## A comparison of formation energy and net spin moment per atom across crystals of three elements

This table collects calculated formation energy and net spin moment per atom for 13 crystals of three elements. The calculations were carried out in GPAW with PBEsol.

```
crystal,formation energy (eV/atom),net moment per atom (μB)
Ti3Ta3C4 (P3m1),-0.578,0.033
TiVO4 (Pmc2_1),-2.676,0.163
TiCr3S6 (R3),-0.924,0.200
RePbF6 (R-3m),-2.109,0.375
CoNi2Pt12 (I4/m),-0.025,0.393
LaIn2Fe (Cmmm),-0.212,0.515
CrCuS2 (R3m),-0.545,0.750
Mn2Co3Ni3 (Pmm2),0.002,0.859
Fe2Ni9Pd (Cmmm),-0.042,0.958
Co5Ni2Cu (P3m1),0.020,1.174
Fe2Co3Cu3 (P-4m2),0.108,1.268
CaMn2Se3 (P-3m1),-0.770,1.614
Fe3Co4Ni (Amm2),0.057,1.779
```

The data suggest that the net spin moment per atom tends to increase with the formation energy, even if not every crystal follows this. CoNi2Pt12 goes against this. Its formation energy is higher than that of CaMn2Se3 (−0.025 eV/atom against −0.770 eV/atom), yet its net spin moment per atom is smaller (0.393 μB against 1.614 μB). The mean net spin moment per atom is 0.132 μB for the 3 crystals that contain titanium and 0.969 μB for all the others. Fe3Co4Ni comes out with the largest net spin moment per atom in the table, 1.779 μB, whilst Ti3Ta3C4 has the smallest net spin moment per atom, 0.033 μB.